### Table of distance to the site's neighbours and change in volume per atom for point defects in crystals that contain ruthenium

Calculated with r2SCAN+SOC in the unnamed code, the distance to the site's neighbours and change in volume per atom of 7 point defects in crystals that contain ruthenium are collected in the table below.

| crystal | crystal structure | defect | mean distance to neighbours (Å) | change in volume (%) |
|---|---|---|---|---|
| AlRu | CsCl type | 12.5% Sb | 2.63 | 2.772 |
| RuSi | CsCl type | In-doped, cell of 32 atoms | 2.63 | 1.974 |
| TiNbAl2Ru4 | R-3m | Hf-doped, cell of 32 atoms | 2.68 | 0.492 |
| Ru | hcp | 6.25% Ag | 2.73 | 1.485 |
| Ti4AlRu5 | P4/mmm | 5% Hf | 2.86 | 0.707 |
| Ru3Mo | P6_3/mmc | 25% V | 2.68 | −0.921 |
| VRu | CsCl type | Ti-doped, cell of 32 atoms | 2.59 | 0.488 |

Distance to the site's neighbours ranges from 2.59 Å for Ti-doped VRu to 2.86 Å for Ti4AlRu5 with 5% Hf. There is no clear link between change in volume per atom and distance to the site's neighbours among these crystals.